## Calculated band gaps of crystals of space group R3m

The following 7 crystals of space group R3m were calculated with r2SCAN+rVV10 in the unnamed plane-wave code, and the table gives their band gaps. Geometry relaxation had been carried out with r2SCAN and was not repeated here. The mean atomic mass is not a calculated quantity. It follows directly from the chemical formula.

| crystal | band gap (eV) | mean atomic mass (u) |
|---|---|---|
| Co3Ni3Ru | 0.00 | 64.8 |
| AlGa4Sb5 | 0.53 | 91.5 |
| Zn5TeSeS3 | 0.71 | 63.0 |
| AlGa4As5 | 1.11 | 68.0 |
| AlGa4P5 | 1.81 | 46.1 |
| SiC | 2.33 | 20.0 |
| AlGa4N5 | 2.47 | 37.6 |

AlGa4N5 has the largest band gap in this set (2.47 eV). The smallest value is that of Co3Ni3Ru (0.00 eV). The band gap and the mean atomic mass broadly move in opposite directions: a larger band gap usually comes with a lower mean atomic mass. The tendency does not hold for AlGa4Sb5 compared with Co3Ni3Ru. With a larger band gap (0.53 eV, against 0.00 eV for Co3Ni3Ru), AlGa4Sb5 has a higher mean atomic mass, 91.5 u against 64.8 u. Replacing one element by the next one down its group reduces the band gap at every step: AlGa4N5 2.47 eV, AlGa4P5 1.81 eV, AlGa4As5 1.11 eV, AlGa4Sb5 0.53 eV.